Below are the density, maximum atomic spin moment and volume per atom for 8 crystals that contain oxygen. All values were calculated with PBEsol using VASP 6.6.1.

```
crystal           density (g/cm³)  max. spin moment of an atom (μB)  volume per atom (Å³)
FeNiC2O6 (R-3)              4.297                             3.689                  9.06
Cr3WO8 (Cmmm)               6.483                             2.492                  9.99
GdAlO3 (R-3c)               7.538                             6.787                 10.23
TiNbV2O8 (Cmmm)             4.928                             1.294                 10.41
NbVO4 (Pmn2_1)              5.311                             1.589                 10.83
LaFeO3 (Pnma)               7.208                             2.562                 11.18
Hf2VMoO8 (Cmm2)             7.667                             1.489                 11.40
ScTiSb2O6 (Pmm2)            5.375                             0.366                 13.36
```

On the whole, the volume per atom is smaller where the maximum atomic spin moment is larger. Against this tendency, LaFeO3 has a larger maximum atomic spin moment than TiNbV2O8 (2.562 μB against 1.294 μB) and still a larger volume per atom (11.18 Å³ against 10.41 Å³). Of all the crystals listed, GdAlO3 has the largest maximum atomic spin moment (6.787 μB) and ScTiSb2O6 the smallest (0.366 μB).